The following table holds change in volume per atom and distance to the site's neighbours of 8 point defects in crystals that contain silver, as computed with PET-OMAD-S in UPET.

```
crystal      crystal structure                      defect  change in volume (%)  mean distance to neighbours (Å)
TaAgS3                    Cmcm                     5.56% P                  -0.1                            2.449
LaAgSb2                 P4/nmm                      25% Bi                   1.4                            2.943
CuAgAu3Sn3                  Pm                    16.7% Cd                   1.5                            2.844
AlCu3Ag4                  Pmm2                    12.5% Cd                   1.1                            2.807
ScAgSn                   P-62m                    11.1% Pb                   2.4                            3.182
InAgSe2                   R-3m                    3.85% Bi                   1.1                            2.943
GaInCuAgTe4                I-4                    12.5% Hg                   0.5                            2.785
AlAgO2                P6_3/mmc  Cu-doped, cell of 32 atoms                  -1.2                            1.939
```

We see a general tendency for a larger distance to the site's neighbours to go with a larger change in volume per atom. InAgSe2 with 3.85% Bi and CuAgAu3Sn3 with 16.7% Cd do not fit the tendency. With the larger distance to the site's neighbours (2.943 Å against 2.844 Å), InAgSe2 with 3.85% Bi still has the smaller change in volume per atom (1.1 % against 1.5 %).